Here you find 9 films that contain oxygen with their maximum atomic spin moment and ionisation energy, each calculated with HSE06 in the unnamed code. A separate r2SCAN relaxation fixed the crystal structures before this step.

\begin{tabular}{lrrrr}
\hline
crystal & crystal structure & film & max. spin moment of an atom (μB) & ionisation energy (eV) \\
\hline
Nb2Cu3O8(010) & P-1 & 4.8 Å & 0.8 & 9.41 \\
VO2(110) & rutile & 12.8 Å & 0.9 & 7.07 \\
Ba3IrO6(010) & C2/m & 6.0 Å & 1.3 & 4.40 \\
CaVO3(100) & Pnma & 10.6 Å & 1.4 & 4.86 \\
Mg4NiO5(100) & C2/m & 12.8 Å & 1.7 & 4.08 \\
TaCrO4(110) & I4\_1md & 4.6 Å & 2.4 & 7.84 \\
Ba2FeBiO6(110) & Fm-3m & 5.8 Å & 2.5 & 6.40 \\
Sr2FeO3(001) & Immm & 12.4 Å & 3.5 & 2.39 \\
Sr2FeCuSO3(100) & P4/nmm & 7.7 Å & 4.0 & 4.02 \\
\hline
\end{tabular}

The maximum atomic spin moment ranges from 0.8 μB for Nb2Cu3O8(010) up to 4.0 μB for Sr2FeCuSO3(100). You can see a tendency for the maximum atomic spin moment to be smaller where the ionisation energy is higher. Compare TaCrO4(110) and Ba3IrO6(010): the ionisation energy is 7.84 eV for TaCrO4(110) and 4.40 eV for Ba3IrO6(010), while the maximum atomic spin moment is 2.4 μB and 1.3 μB. So TaCrO4(110) has the higher ionisation energy but a larger maximum atomic spin moment. Another exception appears for Ba2FeBiO6(110) and Mg4NiO5(100). The ionisation energy of Ba2FeBiO6(110) is higher than that of Mg4NiO5(100), at 6.40 eV versus 4.08 eV, but Ba2FeBiO6(110) has a larger maximum atomic spin moment: 2.5 μB compared with 1.7 μB. Averaged over the 3 crystals that contain iron, the maximum atomic spin moment comes to 3.3 μB. The other crystals give a mean of 1.4 μB.